Films that contain arsenic, with calculated ionisation energy and minimum direct gap

The table below gives ionisation energy and minimum direct gap for 18 films that contain arsenic, calculated with LDA using GPAW. The atomic positions and cell shapes were taken from a prior relaxation with PBE.

| crystal | crystal structure | film | ionisation energy (eV) | minimum direct gap (eV) |
|---|---|---|---|---|
| In5Sb2As3(110) | – | 11 Å, Sb at the surface | 4.57 | 0.29 |
| Ga5Sb2As3(110) | – | 10 Å, Sb at the surface | 4.70 | 0.50 |
| Ga2SbAs(11-20) | R3m | 10.6 Å | 4.91 | 0.38 |
| In2B2AsP3(11-20) | – | 7 Å, As at the surface | 5.01 | 0.83 |
| InAs(110) | zinc blende | 17.5 Å | 5.03 | 0.21 |
| AlGaSbAs(11-20) | R3m | 10.6 Å | 5.07 | 0.78 |
| GaAs(110) | – | 10 Å, As at the surface | 5.17 | 0.81 |
| AlGaAsN(11-20) | P3m1 | 5.3 Å | 5.18 | 1.09 |
| In2SbAs(11-20) | P3m1 | 6.8 Å | 5.21 | 0.97 |
| GaInAsN(11-20) | P3m1 | 3.7 Å | 5.24 | 1.38 |
| AlGa2As2P(010) | Imm2 | 18.0 Å | 5.24 | 1.21 |
| Ga2InAsP2(100) | – | 8 Å, As at the surface | 5.27 | 1.31 |
| Ga4In2AsP4N(100) | – | 8 Å, N at the surface | 5.34 | 0.93 |
| In2AsP(11-20) | R3m | 4.3 Å | 5.38 | 1.87 |
| Ga4SbAsP2(11-20) | – | 8 Å, As at the surface | 5.39 | 1.21 |
| CdHgAsI(11-20) | R3m | 9.2 Å | 5.53 | 1.07 |
| Ga3As2N(100) | Imm2 | 3.8 Å | 5.54 | 2.13 |
| BeGeAsP(11-20) | R3m | 3.8 Å | 5.77 | 1.37 |

The largest minimum direct gap here is that of Ga3As2N(100), 2.13 eV, and the smallest is that of InAs(110), 0.21 eV. Across the table, a higher ionisation energy tends to go with a larger minimum direct gap. Compare CdHgAsI(11-20) with GaInAsN(11-20). Although CdHgAsI(11-20) has the higher ionisation energy (5.53 eV, against 5.24 eV), its minimum direct gap of 1.07 eV is smaller than the 1.38 eV of GaInAsN(11-20). On average, the minimum direct gap is 0.69 eV for the 6 crystals that contain antimony, and 1.18 eV for the rest.